**Crystals of three elements: maximum zone-centre phonon frequencies without LO shift**

Listed here are 10 crystals of three elements with their maximum zone-centre phonon frequencies without LO shift, calculated with r2SCAN+D3(BJ)-ATM in the unnamed code. Mean atomic masses are taken from the formulas, not from the calculations.

| crystal | structure | max. phonon at Γ, no LO shift (cm⁻¹) | mean atomic mass (u) |
|---|---|---|---|
| ZnCdTe2 | P-4m2 | 171.41 | 108 |
| Cd4SeS3 | P3m1 | 297.40 | 78 |
| NbWS4 | P-6m2 | 420.57 | 67 |
| HfTiN2 | Pmmn | 687.78 | 64 |
| CdZnS2 | P-4m2 | 313.06 | 60 |
| Zn2SeS | P3m1 | 338.21 | 60 |
| HfSnO4 | F-43m | 978.31 | 60 |
| BaZrO3 | cubic perovskite | 503.08 | 55 |
| LiNbO2 | P6_3/mmc | 720.78 | 33 |
| MgTiO3 | P4mm | 828.06 | 24 |

Crystals with a higher mean atomic mass mostly have a lower maximum zone-centre phonon frequency without LO shift. The tendency does not hold for NbWS4 and CdZnS2. Although the mean atomic mass of NbWS4 is higher (67 u against 60 u), its maximum zone-centre phonon frequency without LO shift is higher (420.57 cm⁻¹ against 313.06 cm⁻¹). Crystals that contain oxygen (4 of them) have a mean maximum zone-centre phonon frequency without LO shift of 757.56 cm⁻¹, compared with 371.40 cm⁻¹ for the others. The maximum zone-centre phonon frequency without LO shift ranges from 171.41 cm⁻¹ for ZnCdTe2 to 978.31 cm⁻¹ for HfSnO4.